**A look at density of states near the Fermi level and work function in films with (100) faces**

What follows are the calculated density of states near the Fermi level and work function of 18 films with (100) faces. The method was r2SCAN+rVV10, and the program was VASP. These calculations start from structures relaxed with PBE.

```
crystal         crystal structure                     film  DOS within 0.2 eV of the Fermi level (states/eV per atom)  work function (eV)
YPd2Sb2(100)               P4/nmm                    8.9 Å                                                      0.342                 4.2
TiCoNiSi6(100)               I4mm                    7.3 Å                                                      0.362                 4.8
HfAl3(100)                 I4/mmm                   10.0 Å                                                      0.373                 4.4
Ni2SiGe(100)                 P2_1                    4.7 Å                                                      0.383                 4.7
Al5Bi2Sb3(100)                  –  14 Å, Bi at the surface                                                      0.404                 4.1
Nb2CN(100)                   C2/m                    6.7 Å                                                      0.419                 3.4
WSiGe(100)                   Cmcm                    9.3 Å                                                      0.467                 4.5
WMoN2(100)                   Imm2                    7.2 Å                                                      0.569                 4.6
HfPtGe2(100)               Pmn2_1                    7.7 Å                                                      0.608                 4.5
WSi2(100)                  I4/mmm                    6.5 Å                                                      0.686                 5.1
NbW2Mo2(100)                    –  13 Å, Nb at the surface                                                      0.706                 3.7
TaPd3(100)                 I4/mmm                    5.9 Å                                                      0.741                 4.7
Nb3B2(100)                 P4/mbm                    6.2 Å                                                      0.776                 3.9
Al4RuMo(100)                 Cmmm                    4.5 Å                                                      0.806                 4.5
TiAl4(100)                   C2/m                    3.6 Å                                                      0.867                 4.5
W2Mo(100)                    C2/m                    9.5 Å                                                      0.969                 4.1
NbMoAs4(100)                 C2/m                    4.2 Å                                                      1.014                 4.4
Zr2Au(100)                 I4/mmm                    5.0 Å                                                      1.350                 3.7
```

Sorting the crystals by density of states near the Fermi level does not sort them by work function in any recognisable way. Of all the crystals here, Zr2Au(100) has the highest density of states near the Fermi level, at 1.350 states/eV per atom. YPd2Sb2(100) has the lowest, at 0.342 states/eV per atom.